# Survey of density, formation energy and mean nearest-neighbour distance in crystals that contain calcium

Here are 12 crystals that contain calcium with their density, formation energy and mean nearest-neighbour distance. Every value was computed with PBE, and the runs were done in VASP. Since PBE usually gives slightly larger volumes than measured, the densities it gives are slightly too low.

```
crystal             density (g/cm³)  formation energy (eV/atom)  mean nearest-neighbour distance (Å)
CaCu3Os4O12 (Im-3)            9.177                      -0.981                                2.021
SrCaZrTiO6 (I-4)              4.705                      -3.211                                2.102
NaCa2OsO6 (Fm-3m)             4.971                      -1.795                                2.103
SrCaCd2O4 (P4/mmm)            5.500                      -1.704                                2.317
Ca2Zn2SeS3 (P3m1)             3.041                      -1.254                                2.515
Ca2ZrHfS6 (R3)                3.770                      -1.718                                2.600
CaMgGeSe3 (P-6)               3.989                      -0.890                                2.702
CaEuAl8 (Cmmm)                3.202                      -0.247                                2.745
BaCaAu2Si2 (Pmm2)             6.864                      -0.584                                2.761
CaAg2Pt3 (Cmmm)              11.814                      -0.348                                2.761
BaCa3S (Pm-3m)                2.461                      -0.634                                3.142
CaSn2Pb (P4/mmm)              7.080                      -0.363                                3.425
```

CaEuAl8 stands out with the highest formation energy in the table (-0.247 eV/atom), and SrCaZrTiO6 has the lowest formation energy (-3.211 eV/atom). There is a general tendency for a higher formation energy to come with a larger mean nearest-neighbour distance, with some exceptions. An exception to this trend shows up with Ca2ZrHfS6 and CaCu3Os4O12. Although Ca2ZrHfS6 has the larger mean nearest-neighbour distance of the two (2.600 Å against 2.021 Å), its formation energy is lower, at -1.718 eV/atom against -0.981 eV/atom. The mean nearest-neighbour distance hardly separates SrCaZrTiO6 from NaCa2OsO6 (2.102 Å against 2.103 Å), while the formation energy does, at -3.211 eV/atom and -1.795 eV/atom.